The table lists the c-axis product of resistivity and mean free path and lattice parameter a of 8 crystals of space group P4/nmm that contain silicon. All values were calculated with r2SCAN in the unnamed plane-wave code.

```
crystal  c-axis product of resistivity and mean free path (×10⁻¹⁶ Ω m²)   a (Å)
VSiGe                                                              15.9  3.1870
NbSiC                                                               3.9  3.2580
MoSiAs                                                             15.0  3.4553
TaVSi                                                              21.6  3.6795
TiTaSi                                                             22.3  3.7387
AlAgSi                                                             34.9  3.9520
NaCdSi                                                             46.9  4.2899
NaSiSn                                                            211.8  4.8216
```

Crystals with a larger lattice parameter a tend to have a larger c-axis product of resistivity and mean free path. The trend is not strict. Compare NbSiC with VSiGe. The lattice parameter a is 3.2580 Å for NbSiC and 3.1870 Å for VSiGe. The c-axis product of resistivity and mean free path, however, is 3.9 ×10⁻¹⁶ Ω m² for NbSiC and 15.9 ×10⁻¹⁶ Ω m² for VSiGe, so that of NbSiC is smaller. Of all crystals listed, NaSiSn has the largest c-axis product of resistivity and mean free path (211.8 ×10⁻¹⁶ Ω m²). NbSiC has the smallest c-axis product of resistivity and mean free path (3.9 ×10⁻¹⁶ Ω m²).